Calculated density of states near the Fermi level and volume per atom of crystals of three elements

This table holds calculated values for 10 crystals of three elements. It gives their density of states near the Fermi level and volume per atom. PBE+rVV10L in VASP was used.

```
crystal	DOS within 0.2 eV of the Fermi level (states/eV per atom)	volume per atom (Å³)
Ge4SnPb3 (P-43m)	0.16	32.2
Zr4C3N (R-3m)	0.17	12.8
GaInSb2 (C222)	0.40	25.8
TiWGe (I4mm)	0.46	15.6
VWN2 (Pmm2)	0.48	9.5
SrCdHg2 (Heusler)	0.51	26.4
SrTlHg2 (Heusler)	0.54	28.1
TiSn2Te6 (P-3m1)	0.58	30.0
Ti2AlCu (P3m1)	0.58	15.5
Ti2AlRu (P3m1)	0.86	15.8
```

No clear tendency connects the volume per atom with the density of states near the Fermi level in these crystals. For TiWGe, the volume per atom is 15.6 Å³ and the density of states near the Fermi level is 0.46 states/eV per atom. For Ti2AlRu, they are 15.8 Å³ and 0.86 states/eV per atom. So the volume per atom matches closely, but the density of states near the Fermi level clearly differs. Mean density of states near the Fermi level of the 4 crystals that contain titanium: 0.62 states/eV per atom. Mean density of states near the Fermi level of the others: 0.38 states/eV per atom.